The formation energy and mean nearest-neighbour distance of crystals of space group R-3m

My calculations with PBE in VASP gave the formation energy and mean nearest-neighbour distance of the 9 crystals of space group R-3m shown in the table.

```json
[
  {"crystal": "CaSm", "formation energy (eV/atom)": 0.0226, "mean nearest-neighbour distance (Å)": 3.8253},
  {"crystal": "InAg", "formation energy (eV/atom)": 0.0164, "mean nearest-neighbour distance (Å)": 3.0089},
  {"crystal": "BeAu4Se6", "formation energy (eV/atom)": -0.0820, "mean nearest-neighbour distance (Å)": 2.5264},
  {"crystal": "Cd2Ag4AuPd", "formation energy (eV/atom)": -0.0895, "mean nearest-neighbour distance (Å)": 2.8473},
  {"crystal": "Ni2SeS", "formation energy (eV/atom)": -0.1856, "mean nearest-neighbour distance (Å)": 2.3828},
  {"crystal": "AlInTe2", "formation energy (eV/atom)": -0.2957, "mean nearest-neighbour distance (Å)": 2.9839},
  {"crystal": "BePbS2", "formation energy (eV/atom)": -0.3527, "mean nearest-neighbour distance (Å)": 2.5529},
  {"crystal": "CoPdPt2Si8", "formation energy (eV/atom)": -0.3804, "mean nearest-neighbour distance (Å)": 2.4116},
  {"crystal": "Ti8C5", "formation energy (eV/atom)": -0.7881, "mean nearest-neighbour distance (Å)": 2.1155}
]
```

When I compared the formation energy with the mean nearest-neighbour distance, a higher formation energy was most of the time linked to a larger mean nearest-neighbour distance. For BeAu4Se6 and AlInTe2, the relation is reversed. The formation energy of BeAu4Se6 is higher (−0.0820 eV/atom against −0.2957 eV/atom), but its mean nearest-neighbour distance is smaller (2.5264 Å against 2.9839 Å).

Ni2SeS and BePbS2 also do not follow the pattern. With −0.1856 eV/atom, Ni2SeS has the higher formation energy of the two (BePbS2 has −0.3527 eV/atom), but its mean nearest-neighbour distance is smaller: 2.3828 Å for Ni2SeS and 2.5529 Å for BePbS2. Of all the crystals in the table, CaSm has the highest formation energy (0.0226 eV/atom) and Ti8C5 the lowest (−0.7881 eV/atom).